**Band gaps for a set of crystals that contain sulfur**

For 8 crystals that contain sulfur, the band gaps given here were calculated with r2SCAN, using Quantum ESPRESSO 7.5. The calculations start from structures that had been relaxed beforehand with LDA. The mean atomic mass is taken from the formula of each crystal, not from the calculations.

```
crystal     structure  band gap (eV)  mean atomic mass (u)
Ag3AuS2           R32           1.29                    97
Zn5Hg3S8           Pm           1.17                    74
WS3         ReO3 type           0.00                    70
WS3           P-42_1m           0.00                    70
ZnS       zinc blende           2.87                    49
FeS2             Pnnm           1.19                    40
MgS       zinc blende           4.24                    28
LiBS2            P3m1           1.01                    20
```

A similar band gap does not mean a similar mean atomic mass here: Zn5Hg3S8 and FeS2 have band gaps of 1.17 eV and 1.19 eV, but mean atomic masses of 74 u and 40 u. In this table, the band gap and the mean atomic mass show no clear relation to each other.